## Point defects in crystals that contain titanium: density of states near the Fermi level and distance to the site's neighbours

This section reports density of states near the Fermi level and distance to the site's neighbours of 9 point defects in crystals that contain titanium, computed with LDA in SIESTA 5.4.2.

| crystal | crystal structure | defect | DOS within 0.4 eV of the Fermi level (states/eV per atom) | mean distance to neighbours (Å) |
|---|---|---|---|---|
| TiW7 | Cmmm | 14.3% Ta | 0.648 | 2.749 |
| Hf2Ti3N5 | Immm | 20% Se | 0.512 | 2.677 |
| Ti3Nb2N5 | I4/mmm | 10% P | 0.436 | 2.217 |
| Ti4NbN5 | Immm | 10% O | 0.408 | 2.197 |
| HfTi5N6 | P2/m | 20% W | 0.379 | 2.131 |
| TiSnSe4 | – | 25% In, sheet | 0.352 | 2.733 |
| TiS2 | – | 6.25% Ta, sheet | 0.282 | 2.418 |
| ZrTiSe2S2 | P-3m1 | 12.5% P | 0.229 | 2.416 |
| TiPtS4 | P-3m1 | Ga-doped, cell of 24 atoms | 0.195 | 2.451 |

Sorting the crystals by distance to the site's neighbours gives no systematic ordering of the density of states near the Fermi level. A similar distance to the site's neighbours does not imply a similar density of states near the Fermi level: TiW7 with 14.3% Ta and TiSnSe4 with 25% In have distances to the site's neighbours of 2.749 Å and 2.733 Å, but densities of states near the Fermi level of 0.648 states/eV per atom and 0.352 states/eV per atom.